**Density, mean nearest-neighbour distance and formation energy for crystals of three elements**

This table collects 10 crystals of three elements together with their density, mean nearest-neighbour distance and formation energy. The values come from calculations with r2SCAN, run in the unnamed plane-wave code. The mean atomic mass in the table is not a result of the calculations. It follows directly from the chemical formula.

```
crystal,structure,density (g/cm³),mean atomic mass (u),mean nearest-neighbour distance (Å),formation energy (eV/atom)
Hf2Ru5N7,C2/m,11.143,68.60,2.11,-0.190
NbGaO4,P-4m2,6.123,37.77,1.92,-2.455
AlInO3,P6_3/mmc,5.801,37.96,1.94,-2.549
InRuSn4,I4/mcm,8.228,115.12,2.89,0.022
ZnSiO3,Pbcm,3.374,28.29,1.68,-2.444
LuGaO3,C2/m,7.520,58.54,1.91,-2.965
Ta5Nb3N8,Amm2,12.662,80.97,2.20,-1.273
LaYO3,C2/m,6.149,55.16,2.29,-3.736
LuWO4,Cmmm,9.341,70.47,1.99,-2.821
VWN,R3m,12.237,82.93,2.07,-0.541
```

The highest density belongs to Ta5Nb3N8 (12.662 g/cm³), and the lowest to ZnSiO3 (3.374 g/cm³). Crystals with a higher density mostly have a higher mean atomic mass as well. The trend is not followed by Hf2Ru5N7 and InRuSn4. The density of Hf2Ru5N7 is higher (11.143 g/cm³, against 8.228 g/cm³ for InRuSn4), while the mean atomic mass of Hf2Ru5N7, at 68.60 u, is lower than the 115.12 u of InRuSn4. You might expect the crystal with heavier atoms to be denser. For InRuSn4 and Hf2Ru5N7 it goes the other way, because the atoms of InRuSn4 take up more room (23.2 Å³ against 10.2 Å³). Density is simply mean atomic mass divided by volume per atom, so the volume wins here. The 3 crystals that contain nitrogen have a mean density of 12.014 g/cm³. For the others, the mean is 6.648 g/cm³.